This table holds the minimum direct gaps for 8 crystals that contain oxygen. None of it is measured: the numbers were computed with OFR2, using VASP 6.6.1. The atomic positions and cell shapes used here were obtained earlier with r2SCAN. We list the mean atomic mass for reference only, since it comes from the formula and not from the calculations.

| crystal | minimum direct gap (eV) | mean atomic mass (u) |
|---|---|---|
| RbReO4 (I4_1/a) | 4.322 | 56 |
| TaGaO4 (C2/m) | 4.449 | 52 |
| Ca2LaTaO6 (C2/m) | 3.673 | 50 |
| Ge4PbO9 (C2) | 3.950 | 46 |
| GaSbO4 (C2/m) | 1.639 | 43 |
| NbGaO4 (C2/m) | 3.884 | 38 |
| MgZn2O3 (P3m1) | 1.182 | 34 |
| VGaO4 (C2/m) | 2.398 | 31 |

There is a rough trend in the table: a larger minimum direct gap mostly comes with a higher mean atomic mass. Take TaGaO4 (minimum direct gap 4.449 eV, mean atomic mass 52 u) and RbReO4 (minimum direct gap 4.322 eV, mean atomic mass 56 u). The first has the larger minimum direct gap, but its mean atomic mass is lower, which goes against the trend.